For 7 crystals that contain strontium, the longitudinal speed of sound and volume per atom were calculated with PBE in VASP and are given in the table.

| crystal | longitudinal speed of sound (km/s) | volume per atom (Å³) |
|---|---|---|
| SrLi2MgP2O8 (P-3) | 6.848 | 11.00 |
| SrCaSn2O6 (P4/mmm) | 6.758 | 13.67 |
| Sr4Sb2O (I4/mmm) | 4.102 | 31.15 |
| Sr4H4Br3Cl (I4mm) | 3.726 | 21.77 |
| RbKSr2Cl6 (Cmmm) | 3.634 | 34.59 |
| SrTe (rock salt) | 3.553 | 38.03 |
| Sr3Ca5 (I4/mmm) | 3.433 | 46.69 |

In general, the longitudinal speed of sound is lower where the volume per atom is larger. Sr4Sb2O has a larger volume per atom than Sr4H4Br3Cl, 31.15 Å³ against 21.77 Å³. Its longitudinal speed of sound is nevertheless higher, 4.102 km/s against 3.726 km/s.